### Crystals of space group Fmmm: mean nearest-neighbour distance and density

MACE calculations with MACE-MPA-0 gave the mean nearest-neighbour distance and density of the 16 crystals of space group Fmmm tabulated below. The mean atomic mass is not calculated but follows from the formula.

| crystal | mean atomic mass (u) | mean nearest-neighbour distance (Å) | density (g/cm³) |
|---|---|---|---|
| ZrW6 | 171 | 2.744 | 16.863 |
| TiW6 | 164 | 2.743 | 17.005 |
| W5Mo2 | 159 | 2.739 | 16.562 |
| NbW2 | 154 | 2.749 | 15.255 |
| TaReB | 126 | 2.396 | 16.864 |
| Nb6W | 106 | 2.802 | 9.811 |
| In2Fe | 95 | 2.739 | 8.195 |
| Cs2Pd2PtS4 | 89 | 2.645 | 5.169 |
| TiMo2 | 80 | 2.700 | 8.383 |
| Fe2Ru | 71 | 2.500 | 9.131 |
| Al2Co3Ag3 | 69 | 2.696 | 8.055 |
| VZn3 | 62 | 2.639 | 7.253 |
| MnFe4Co6Ni4Pd | 61 | 2.505 | 8.665 |
| Mn2Co | 56 | 2.400 | 8.627 |
| FeNiB | 42 | 2.142 | 7.781 |
| NiCu3O4 | 39 | 1.945 | 5.891 |

The mean nearest-neighbour distance mostly follows the mean atomic mass, being larger in crystals whose mean atomic mass is higher. TaReB and Al2Co3Ag3 run against the tendency. TaReB has the higher mean atomic mass, 126 u against 69 u, yet the smaller mean nearest-neighbour distance, 2.396 Å against 2.696 Å.